# Computed mean nearest-neighbour distance and minimum direct gap of films that contain sulfur

Here we have 8 films that contain sulfur. Their mean nearest-neighbour distance and minimum direct gap were computed with PBEsol, using VASP 6.6.1.

```
crystal,crystal structure,film,mean nearest-neighbour distance (Å),minimum direct gap (eV)
Zn3Cd2Te2S3(11-20),R3m,6.1 Å,2.39,1.88
CdHgS2(100),Pca2_1,7.2 Å,2.45,1.22
MgCdTeS(11-20),–,"8 Å, Te at the surface",2.50,1.34
ZnS(110),zinc blende,15.1 Å,2.29,2.29
MgZnS2(11-20),R3m,3.9 Å,2.26,3.16
Cd5Te2S3(110),–,"10 Å, Te at the surface",2.54,0.88
ZrHgS3(11-20),R-3c,6.6 Å,2.43,0.72
Pb4TeSeS2(100),C2/m,14.1 Å,2.82,1.11
```

- The largest mean nearest-neighbour distance in the table belongs to Pb4TeSeS2(100) (2.82 Å), the smallest to MgZnS2(11-20) (2.26 Å).
- On the whole, a crystal with a larger mean nearest-neighbour distance usually has a smaller minimum direct gap.
- The tendency does not hold for MgCdTeS(11-20) and ZrHgS3(11-20). The mean nearest-neighbour distance is 2.50 Å for MgCdTeS(11-20) and 2.43 Å for ZrHgS3(11-20), while the minimum direct gap is 1.34 eV and 0.72 eV respectively, so the minimum direct gap of MgCdTeS(11-20) is larger.